This entry collects 10 crystals of space group I4/mmm. For each one I list the product of resistivity and mean free path, elastic constant C33, volume per atom and Drude plasma energy, calculated in VASP 6.6.1 at the PBEsol level.

```
crystal  resistivity × mean free path (×10⁻¹⁶ Ω m²)  C33 (GPa)  volume per atom (Å³)  Drude plasma energy (eV)
Al                                            5.075        112                16.217                      12.4
PtRhRu2                                       3.850        507                13.751                       8.9
Pt2Si                                        10.932        259                15.292                       7.2
YC2                                          10.287        504                13.463                       7.0
ZrTi2N3                                       7.921        574                10.284                       6.6
Ti2Ta3                                        4.763        194                17.071                       6.4
TiIr3                                         8.767        509                14.165                       5.1
Hf2Pd                                        12.103        176                18.718                       4.8
Al3W2                                        12.224        293                15.229                       4.5
Al3Ru2                                       16.764        297                13.464                       4.3
```

Where the volume per atom is larger, the elastic constant C33 is usually lower. The rule is not strict. I note TiIr3 as an exception. Against YC2, it has the larger volume per atom (14.165 Å³ against 13.463 Å³), while its elastic constant C33 is higher (509 GPa against 504 GPa). Similar volume per atom, different elastic constant C33: YC2 has 13.463 Å³ and 504 GPa, Al3Ru2 has 13.464 Å³ and 297 GPa. Mean elastic constant C33: 234 GPa over the 3 crystals that contain aluminium, 389 GPa over all others.